## Crystals that contain manganese, calculated Poisson's ratio and Debye temperature

LAMMPS calculations with MEAM gave the Poisson's ratio and Debye temperature of the 18 crystals that contain manganese tabulated below.

```json
[
  {"crystal": "MnFe6", "structure": "C2/m", "Poisson's ratio": 0.286, "elastic Debye temperature (K)": 472},
  {"crystal": "MnFe2Ni9", "structure": "Cmmm", "Poisson's ratio": 0.300, "elastic Debye temperature (K)": 466},
  {"crystal": "MnFe2", "structure": "Fmmm", "Poisson's ratio": 0.301, "elastic Debye temperature (K)": 451},
  {"crystal": "MnFe2Co2Ni7", "structure": "P-4m2", "Poisson's ratio": 0.303, "elastic Debye temperature (K)": 469},
  {"crystal": "MnFe2Co2Ni7", "structure": "Pmmm", "Poisson's ratio": 0.303, "elastic Debye temperature (K)": 469},
  {"crystal": "MnFeNi6", "structure": "P4/mmm", "Poisson's ratio": 0.305, "elastic Debye temperature (K)": 458},
  {"crystal": "MnCoNi6", "structure": "P4/mmm", "Poisson's ratio": 0.308, "elastic Debye temperature (K)": 458},
  {"crystal": "MnFeNi6", "structure": "Fm-3m", "Poisson's ratio": 0.315, "elastic Debye temperature (K)": 441},
  {"crystal": "Mn3Co2Ni7", "structure": "Pmmm", "Poisson's ratio": 0.321, "elastic Debye temperature (K)": 435},
  {"crystal": "MnNi3", "structure": "Cu3Au type", "Poisson's ratio": 0.321, "elastic Debye temperature (K)": 430},
  {"crystal": "MnFeCo3Ni3", "structure": "R-3m", "Poisson's ratio": 0.321, "elastic Debye temperature (K)": 463},
  {"crystal": "MnCoNi2", "structure": "Pmmm", "Poisson's ratio": 0.325, "elastic Debye temperature (K)": 434},
  {"crystal": "MnCo3", "structure": "Pmmm", "Poisson's ratio": 0.328, "elastic Debye temperature (K)": 434},
  {"crystal": "MnCo3", "structure": "P-6m2", "Poisson's ratio": 0.330, "elastic Debye temperature (K)": 428},
  {"crystal": "MnFe2Co2", "structure": "Fmm2", "Poisson's ratio": 0.349, "elastic Debye temperature (K)": 412},
  {"crystal": "Mn2Fe3Co3", "structure": "Pmmm", "Poisson's ratio": 0.350, "elastic Debye temperature (K)": 408},
  {"crystal": "Mn2Fe3Co3", "structure": "Pmma", "Poisson's ratio": 0.350, "elastic Debye temperature (K)": 400},
  {"crystal": "MnFeCo2", "structure": "Imm2", "Poisson's ratio": 0.375, "elastic Debye temperature (K)": 375}
]
```

Where the Poisson's ratio is higher, the Debye temperature is mostly lower. Against this, MnFeCo3Ni3 has a higher Poisson's ratio than MnFe2 (0.321 against 0.301) but a higher Debye temperature (463 K against 451 K). MnFeCo2 has the highest Poisson's ratio in the table (0.375), MnFe6 the lowest Poisson's ratio (0.286). The 12 crystals that contain cobalt have a mean Poisson's ratio of 0.330, the others one of 0.305.